# Crystals that contain barium compared by maximum zone-centre phonon frequency without LO shift and density

The table below lists the maximum zone-centre phonon frequency without LO shift and density of 8 crystals that contain barium, calculated with PET-OMat-S in UPET.

```
crystal    structure  max. phonon at Γ, no LO shift (cm⁻¹)  density (g/cm³)
BaY2PdO5        Immm                                803.14            6.191
Ba2HfTiO6      Fm-3m                                751.32            7.113
BaH2        fluorite                                736.22            3.616
BaYSiH         P-6m2                                679.44            4.200
BaHfCuO4        I4mm                                615.96            7.697
Ba2CdHgO4     P4/mmm                                584.19            6.218
BaTi2PbS6     P4/mmm                                376.53            4.731
BaCu2As2      I4/mmm                                186.57            6.539
```

The maximum zone-centre phonon frequency without LO shift ranges from 186.57 cm⁻¹ for BaCu2As2 up to 803.14 cm⁻¹ for BaY2PdO5. In this table, the density and the maximum zone-centre phonon frequency without LO shift show no clear relation to each other. For the 4 crystals that contain oxygen, the mean maximum zone-centre phonon frequency without LO shift is 688.65 cm⁻¹, and for all the others it is 494.69 cm⁻¹. Whether all of these crystals can be made is not something calculations of this kind reveal, and some exist only on paper.